The table gives calculated ionisation energy and minimum direct gap for 9 films that contain germanium. The calculations were done in GPAW 26.7.0 at the PBE0@PBE level. All crystal structures come from an earlier relaxation with PBEsol.

```
crystal	crystal structure	film	ionisation energy (eV)	minimum direct gap (eV)
GeTe(11-20)	R3m	10.4 Å	5.2	1.478
Ca4SiGe(101)	P4/mmm	16.4 Å	3.4	1.832
Ge2TeS(010)	Cm	8.0 Å	5.3	1.878
Si2Ge3Sn(010)	Imm2	6.1 Å, H-capped	4.9	2.427
Si3Ge(11-20)	R3m	3.9 Å, H-capped	5.8	3.525
In2Ge2O7(110)	C2/m	15.7 Å	9.2	4.312
GeO2(001)	P4_12_12	7.2 Å	9.9	4.829
SiGeN2O(100)	P2_1	14.4 Å	8.2	5.297
SiGeO4(001)	P2_1/c	7.0 Å	8.9	5.610
```

In general, the minimum direct gap and the ionisation energy go up together, although not in every case. SiGeN2O(100) and In2Ge2O7(110) depart from this pattern. The minimum direct gap is larger for SiGeN2O(100) (5.297 eV) than for In2Ge2O7(110) (4.312 eV), yet the ionisation energy of SiGeN2O(100), at 8.2 eV, is lower than the 9.2 eV found for In2Ge2O7(110). On average, the minimum direct gap is 5.012 eV for the 4 crystals that contain oxygen and 2.228 eV for the rest.